This table holds 8 phosphorus-doped crystals. Its columns give the substitution energy, change in volume per atom and distance to the site's neighbours. All values came from PBEsol calculations in the unnamed plane-wave code.

```
crystal     crystal structure                     defect  substitution energy (eV)  change in volume (%)  mean distance to neighbours (Å)
Ti4NbAl2C3                R3m  P-doped, cell of 40 atoms                      1.52                  2.13                            2.286
BeCd3S4                 P-43m  P-doped, cell of 32 atoms                      2.46                  0.11                            2.151
ZnHgS2                   P3m1  P-doped, cell of 36 atoms                      1.46                 -0.09                            2.387
Zn3N2                    Ia-3  P-doped, cell of 40 atoms                      0.02                  3.33                            2.363
BaGeB2O6                  R-3  P-doped, cell of 40 atoms                      6.75                  3.52                            1.890
Ga4SnSb2Te              I-42m  P-doped, cell of 32 atoms                      0.23                 -2.92                            2.409
AlAs                 wurtzite  P-doped, cell of 48 atoms                     -0.25                 -0.46                            2.389
HgS               zinc blende  P-doped, cell of 32 atoms                      1.19                 -0.37                            2.435
```

P-doped HgS had the largest distance to the site's neighbours in the table, 2.435 Å. P-doped BaGeB2O6 had the smallest, 1.890 Å. A larger distance to the site's neighbours generally went with a smaller change in volume per atom. This was a tendency, not a strict rule. Compare P-doped Zn3N2 with P-doped BeCd3S4. The distance to the site's neighbours of P-doped Zn3N2 was 2.363 Å, that of P-doped BeCd3S4 was 2.151 Å. The change in volume per atom came to 3.33 % and 0.11 %. So the change in volume per atom of P-doped Zn3N2 was larger, against the tendency. The defects carried no charge. Their energies assumed atoms were exchanged with the pure elements.